The table below lists the surface energy and mean nearest-neighbour distance of 15 films with (0001) faces that contain oxygen, all calculated at the MACE-MPA-0+D3(BJ) level with MACE.

| crystal | crystal structure | film | surface energy (J/m²) | mean nearest-neighbour distance (Å) |
|---|---|---|---|---|
| Gd2O3(0001) | P-3m1 | 11.7 Å | 1.15 | 2.3075 |
| Lu2O3(0001) | P-3m1 | 11.4 Å | 1.05 | 2.2092 |
| Sc2O3(0001) | R-3c | 9.4 Å | 1.73 | 2.0304 |
| GeO2(0001) | P3_221 | 15.2 Å | 0.81 | 1.7551 |
| Y2O3(0001) | P-3m1 | 11.6 Å | 1.08 | 2.2834 |
| La2O3(0001) | P-3m1 | 18.1 Å | 0.98 | 2.4228 |
| LiNbO3(0001) | R-3 | 18.9 Å | 0.70 | 1.9432 |
| ScInO3(0001) | R-3 | 4.8 Å | 1.67 | 2.0329 |
| In2O3(0001) | R-3c | 12.3 Å | 1.47 | 2.1035 |
| SiO2(0001) | P3_221 | 12.7 Å | 2.38 | 1.6048 |
| Mg2Pt3O8(0001) | R-3m | 9.7 Å | 0.98 | 2.0273 |
| GaInO3(0001) | R-3 | 14.1 Å | 1.55 | 1.9958 |
| AlGaO3(0001) | R-3 | 13.4 Å | 1.43 | 1.8687 |
| ZnSnO3(0001) | R-3 | 9.5 Å | 0.82 | 1.9921 |
| Al2O3(0001) | R-3c | 13.0 Å | 2.04 | 1.8154 |

Within this table, the mean nearest-neighbour distance and the surface energy show no clear relation to one another. At 2.38 J/m², the surface energy of SiO2(0001) is the highest in the table, whereas that of LiNbO3(0001), at 0.70 J/m², is the lowest. Sc2O3(0001) and Mg2Pt3O8(0001) have almost the same mean nearest-neighbour distance (2.0304 Å and 2.0273 Å), but clearly different surface energies: 1.73 J/m² and 0.98 J/m².